## Calculated estimated Vickers hardness and maximum zone-centre phonon frequency without LO shift of crystals that contain nitrogen

For 10 crystals that contain nitrogen, we calculated the estimated Vickers hardness and maximum zone-centre phonon frequency without LO shift with MACE-MPA-0, using MACE. The results are collected in the table below.

```
crystal            estimated Vickers hardness (GPa)  max. phonon at Γ, no LO shift (cm⁻¹)
Al3GaPN3 (P3m1)                                  11                                694.58
Al4P3N (Amm2)                                     7                                548.44
AlGaB2N4 (Cm)                                    20                                953.92
In2PN (P3m1)                                      4                                473.29
Al3In2As4N (Cm)                                   4                                614.99
Ga6PN5 (Cm)                                      10                                552.62
AlN (zinc blende)                                18                                616.58
Al2Ga3As2N3 (R3m)                                 5                                627.12
Ga3In2N5 (R3m)                                   10                                676.79
AlGa4InN6 (Cm)                                   14                                688.66
```

As a rule, though not without exceptions, the crystals with the higher estimated Vickers hardnesses also show the higher maximum zone-centre phonon frequencies without LO shift. Compared with Al2Ga3As2N3, Ga6PN5 has a higher estimated Vickers hardness (10 GPa versus 5 GPa) but a maximum zone-centre phonon frequency without LO shift that is lower (552.62 cm⁻¹ versus 627.12 cm⁻¹), contrary to the general tendency.

Calculations of this kind do not show whether all of these crystals can be made, and some of them exist only on paper.